For 14 crystals that contain phosphorus I ran PBEsol calculations in GPAW. The table gives the resulting formation energy and volume per atom. The mean atomic mass follows from the formula alone.

```
crystal               formation energy (eV/atom)  volume per atom (Å³)  mean atomic mass (u)
AlPO4 (P3_221)                           −2.6210                  13.2                    20
Na3P2NO6 (Imm2)                          −1.4502                  14.8                    20
ZrVP (Pnma)                              −1.2172                  14.9                    58
LaLuBiP (R3m)                            −1.1978                  27.3                   138
ScTaP2 (P-3m1)                           −1.1283                  17.0                    72
TiP (WC type)                            −1.0681                  15.3                    39
Ba2AsPBr2 (Pc)                           −1.0089                  32.3                    90
Sc2BeP2S (P-6m2)                         −0.9290                  20.6                    32
Co2P (Pnma)                              −0.6070                  10.3                    50
SnPF (P-6m2)                             −0.5954                  16.0                    56
Zn2GeSnP4 (I-4)                          −0.1976                  21.0                    56
Al2BiP (R3m)                             −0.1199                  25.7                    73
MgPbAsP (I2_12_12_1)                     −0.0990                  27.5                    84
Hg3Sb2P4 (P-43m)                          0.3389                  26.1                   108
```

The mean atomic mass and the volume per atom tend to rise together in this table. ZrVP and Sc2BeP2S go against this. ZrVP has the higher mean atomic mass (58 u against 32 u), yet its volume per atom is smaller: 14.9 Å³ against 20.6 Å³. The tendency fails likewise for LaLuBiP and Ba2AsPBr2. Of the two, LaLuBiP has the higher mean atomic mass (138 u versus 90 u), but its volume per atom is smaller, at 27.3 Å³ versus 32.3 Å³. The volume per atom is largest for Ba2AsPBr2, with 32.3 Å³, and smallest for Co2P, with 10.3 Å³.